Table of distance to the site's neighbours and change in volume per atom for point defects in crystals that contain carbon

Listed here are the distance to the site's neighbours and change in volume per atom of 16 point defects in crystals that contain carbon. Each value was computed with MACE-MPA-0+D3(BJ) in MACE.

```json
[
  {"crystal": "ZrSiC2", "crystal structure": "P6_3mc", "defect": "25% Sc", "mean distance to neighbours (Å)": 2.14, "change in volume (%)": -1.0},
  {"crystal": "CaC2", "crystal structure": "C2/c", "defect": "6.25% N", "mean distance to neighbours (Å)": 1.20, "change in volume (%)": -0.5},
  {"crystal": "CuSeCN", "crystal structure": "R3m", "defect": "As-doped, cell of 32 atoms", "mean distance to neighbours (Å)": 1.87, "change in volume (%)": -0.4},
  {"crystal": "TiC", "crystal structure": "zinc blende", "defect": "6.25% N", "mean distance to neighbours (Å)": 2.00, "change in volume (%)": -0.4},
  {"crystal": "SiC", "crystal structure": "zinc blende", "defect": "P-doped, cell of 54 atoms", "mean distance to neighbours (Å)": 1.82, "change in volume (%)": -0.3},
  {"crystal": "Al4C3", "crystal structure": "R-3m", "defect": "Fe-doped, cell of 49 atoms", "mean distance to neighbours (Å)": 1.87, "change in volume (%)": -0.2},
  {"crystal": "Si7GeC8", "crystal structure": "P3m1", "defect": "4.76% P", "mean distance to neighbours (Å)": 1.83, "change in volume (%)": -0.1},
  {"crystal": "K2CO3", "crystal structure": "C2/c", "defect": "12.5% B", "mean distance to neighbours (Å)": 1.39, "change in volume (%)": 0.1},
  {"crystal": "Na2CO3", "crystal structure": "C2/m", "defect": "12.5% B", "mean distance to neighbours (Å)": 1.39, "change in volume (%)": 0.2},
  {"crystal": "MgCO3", "crystal structure": "R-3c", "defect": "H-doped, cell of 30 atoms", "mean distance to neighbours (Å)": 1.14, "change in volume (%)": 0.7},
  {"crystal": "CsCSN", "crystal structure": "Pnma", "defect": "B-doped, cell of 32 atoms", "mean distance to neighbours (Å)": 1.31, "change in volume (%)": 1.1},
  {"crystal": "LiAlC2O6", "crystal structure": "R-3", "defect": "N-doped, cell of 40 atoms", "mean distance to neighbours (Å)": 1.28, "change in volume (%)": 1.2},
  {"crystal": "Si2GeC", "crystal structure": "I-42d", "defect": "Sb-doped, cell of 32 atoms", "mean distance to neighbours (Å)": 2.55, "change in volume (%)": 2.0},
  {"crystal": "Si4SnC5", "crystal structure": "R3m", "defect": "20% B", "mean distance to neighbours (Å)": 2.21, "change in volume (%)": 2.2},
  {"crystal": "Na2PdC2", "crystal structure": "P-3m1", "defect": "P-doped, cell of 30 atoms", "mean distance to neighbours (Å)": 1.58, "change in volume (%)": 2.6},
  {"crystal": "Si2CO6", "crystal structure": "C2", "defect": "25% Sb", "mean distance to neighbours (Å)": 2.00, "change in volume (%)": 7.7}
]
```

At 7.7 %, the change in volume per atom of Si2CO6 with 25% Sb is the largest here. The change in volume per atom of ZrSiC2 with 25% Sc, -1.0 %, is the smallest. Sorting these crystals by distance to the site's neighbours gives no clear order in change in volume per atom.